The table lists lattice parameter a and density for 19 crystals with the Heusler structure, calculated with r2SCAN in the unnamed plane-wave code.

```
crystal	a (Å)	density (g/cm³)
HfInCu2	6.3491	10.9
RbK2Bi	8.6883	3.8
Ac2ZnSn	8.0336	8.2
MgCo2Si	5.6370	6.3
ScCd2Ru	6.6275	8.5
TiTaNb2	6.5731	9.7
LiPd2Ge	6.0265	8.9
Ni2CuSn	5.9166	9.6
GdLuIn2	7.4589	9.0
MgNi2Sn	6.1105	7.6
V2CrFe	5.7296	7.4
TiAl2Co	6.0259	4.9
MgScZn2	6.5370	4.8
ScZn2Ru	6.2295	7.6
AlCu2Ru	5.8713	8.4
TaAlCo2	5.9211	10.4
ErYCu2	6.8793	7.8
TaNbW2	6.4535	15.9
Al2NiPt	5.9493	9.7
```

The density is highest for TaNbW2 and lowest for RbK2Bi, at 15.9 g/cm³ and 3.8 g/cm³. Across these entries the lattice parameter a and the density vary without a clear pattern between them. HfInCu2 and TaNbW2 have nearly the same lattice parameter a (6.3491 Å and 6.4535 Å), but their density differs clearly: 10.9 g/cm³ against 15.9 g/cm³.